# Computed density and volume per atom for a set of crystals that contain beryllium

Here you find 6 crystals that contain beryllium with their density and volume per atom, each calculated with PBE in VASP.

| crystal | density (g/cm³) | volume per atom (Å³) |
|---|---|---|
| Be3H (Pm) | 1.48 | 7.89 |
| Be3Tl (P6_3/mmc) | 6.84 | 14.04 |
| BeF3 (R-3m) | 1.74 | 15.76 |
| Be3Te2S (P4/mmm) | 4.46 | 19.49 |
| ZnBe2Se3 (P6mm) | 4.01 | 22.08 |
| MgBeTe3 (Cm) | 3.99 | 34.60 |

The density ranges from 1.48 g/cm³ for Be3H up to 6.84 g/cm³ for Be3Tl. Knowing the volume per atom of a crystal here tells you little about its density. Density equals the mean atomic mass divided by the volume per atom. With the mass in u and the volume in Å³, multiply by 1.6605 to get g/cm³.